Computed gap between filled and empty levels and maximum shift of a host atom of point defects in crystals that contain lead

The following table holds the gap between filled and empty levels and maximum shift of a host atom of 18 point defects in crystals that contain lead. All values come from calculations with PBE in VASP.

```
crystal      crystal structure                                                                      defect  gap between filled and empty levels (eV)  max. shift of a host atom (Å)
PbS                  rock salt                                                Pb vacancy, cell of 31 atoms                                      0.00                          0.078
PbTiO3                    P4mm                                                Ti vacancy, cell of 29 atoms                                      0.80                          1.385
TiSnPb2O6                 Amm2                                         Sn-on-Pb antisite, cell of 30 atoms                                      1.71                          0.178
Zn3Sn2PbP6               P-4m2                                            P interstitial, cell of 25 atoms                                      0.00                          1.671
ZrTi2Pb3O9                Pmm2                                   O vacancy (site 2 of 6), cell of 29 atoms                                      0.80                          0.296
Ba2TiPbO6                 P4mm                                                Ba vacancy, cell of 29 atoms                                      0.00                          0.204
ZrHfPb2O6                  R3m                                   O vacancy (3-fold site), cell of 29 atoms                                      0.71                          0.445
Sn4Pb2Se3S3                 Pm                            S-on-Sn antisite (site 4 of 4), cell of 24 atoms                                      0.00                          0.267
Pb2SeS                    R-3m                                                Pb vacancy, cell of 27 atoms                                      0.00                          0.209
Ca2PbO4                   Pbam                                           Cu interstitial, cell of 29 atoms                                      0.00                          0.736
SnPbTeSe2                    –                          Se vacancy (next to 3 Sn), sheet, cell of 34 atoms                                      0.02                          0.650
YMgAuPb                  I-4m2  Au-on-Pb antisite, −1% biaxial strain in the (001) plane, cell of 32 atoms                                      0.00                          0.162
PbTe                 rock salt                                           Cu interstitial, cell of 33 atoms                                      0.00                          0.247
SnPbSe2                 P4/nmm                                         Sn-on-Pb antisite, cell of 32 atoms                                      0.11                          0.108
MgPb3Se4                  R-3m                                  Pb vacancy (site 2 of 2), cell of 31 atoms                                      0.00                          0.118
Li4PbSe2I2              P4/mmm                            Pb-on-I antisite (4-fold site), cell of 36 atoms                                      0.00                          0.132
EuPbTe2                   R-3m                                         Pb-on-Eu antisite, cell of 28 atoms                                      0.22                          0.016
MgPb2Se2S                P-3m1                                                 S vacancy, cell of 23 atoms                                      0.61                          0.075
```

We find no clear connection between the gap between filled and empty levels and the maximum shift of a host atom here.